# Films that contain niobium: surface energy and mean nearest-neighbour distance

The table below lists the surface energy and mean nearest-neighbour distance of 11 films that contain niobium, all calculated with PET-OMAD-S in UPET.

```
crystal        crystal structure    film  surface energy (J/m²)  mean nearest-neighbour distance (Å)
TiNbCN(11-20)               P3m1   7.4 Å                   2.46                                2.064
Nb4CN2(100)               I4/mmm   6.6 Å                   1.63                                2.116
HfNbCN(11-20)                R3m   7.9 Å                   3.07                                2.127
Nb2TeC(100)                 Imm2   4.8 Å                   1.22                                2.240
NbVS4(010)                  Cmmm  12.4 Å                   0.40                                2.295
NbMo5(010)                  Cmmm   4.5 Å                   2.75                                2.559
NbAlRu2(110)              P4/mmm   6.6 Å                   2.44                                2.593
NbGe2(0001)               P6_222   9.0 Å                   1.68                                2.621
NbW(010)                    Cmme   4.5 Å                   2.76                                2.633
Nb3Al8(100)                 C2/m   4.6 Å                   1.99                                2.675
ZrNb2(010)                  Fmmm  19.7 Å                   1.71                                2.764
```

Knowing the mean nearest-neighbour distance of a crystal in this table tells us little about its surface energy. Nb4CN2(100) and HfNbCN(11-20) have nearly the same mean nearest-neighbour distance (2.116 Å and 2.127 Å), but clearly different values of surface energy, 1.63 J/m² and 3.07 J/m².